### Results for iridium-doped crystals: maximum atomic spin moment and maximum gap near the Fermi level

We calculated the maximum atomic spin moment and maximum gap near the Fermi level of 9 iridium-doped crystals with HSE06 in the unnamed code and give the results in the table.

```json
[
  {"crystal": "HfO2", "crystal structure": "P4_2/nmc", "defect": "Ir-doped, cell of 24 atoms", "max. spin moment of an atom (μB)": 0.60, "max. gap near the Fermi level (eV)": 2.3},
  {"crystal": "ZnS", "crystal structure": "P6_3mc", "defect": "Ir-doped, cell of 48 atoms", "max. spin moment of an atom (μB)": 1.66, "max. gap near the Fermi level (eV)": 1.5},
  {"crystal": "TaNO", "crystal structure": "C2/m", "defect": "Ir-doped, cell of 36 atoms", "max. spin moment of an atom (μB)": 0.77, "max. gap near the Fermi level (eV)": 1.7},
  {"crystal": "SiO2", "crystal structure": "rutile", "defect": "Ir-doped, cell of 48 atoms", "max. spin moment of an atom (μB)": 0.56, "max. gap near the Fermi level (eV)": 3.6},
  {"crystal": "ZnTe", "crystal structure": "zinc blende", "defect": "Ir-doped, cell of 32 atoms", "max. spin moment of an atom (μB)": 1.57, "max. gap near the Fermi level (eV)": 1.1},
  {"crystal": "MoO3", "crystal structure": "P2_1/c", "defect": "Ir-doped, cell of 32 atoms", "max. spin moment of an atom (μB)": 0.99, "max. gap near the Fermi level (eV)": 1.4},
  {"crystal": "Si3N4", "crystal structure": "P6_3/m", "defect": "Ir-doped, cell of 42 atoms", "max. spin moment of an atom (μB)": 0.40, "max. gap near the Fermi level (eV)": 1.7},
  {"crystal": "ZrO2", "crystal structure": "P4_2/nmc", "defect": "Ir-doped, cell of 48 atoms", "max. spin moment of an atom (μB)": 0.59, "max. gap near the Fermi level (eV)": 2.3},
  {"crystal": "SnO2", "crystal structure": "P4_2/mnm", "defect": "Ir-doped, cell of 24 atoms", "max. spin moment of an atom (μB)": 0.60, "max. gap near the Fermi level (eV)": 1.7}
]
```

In most cases a crystal whose maximum gap near the Fermi level is larger than another's has a maximum atomic spin moment that is smaller. One case against the tendency: Ir-doped HfO2 has a maximum gap near the Fermi level of 2.3 eV and Ir-doped Si3N4 one of 1.7 eV, but the maximum atomic spin moment of Ir-doped HfO2 (0.60 μB) is larger than that of Ir-doped Si3N4 (0.40 μB). Taking only the 6 crystals that contain oxygen, the mean maximum atomic spin moment comes to 0.69 μB, against 1.21 μB for the remaining ones.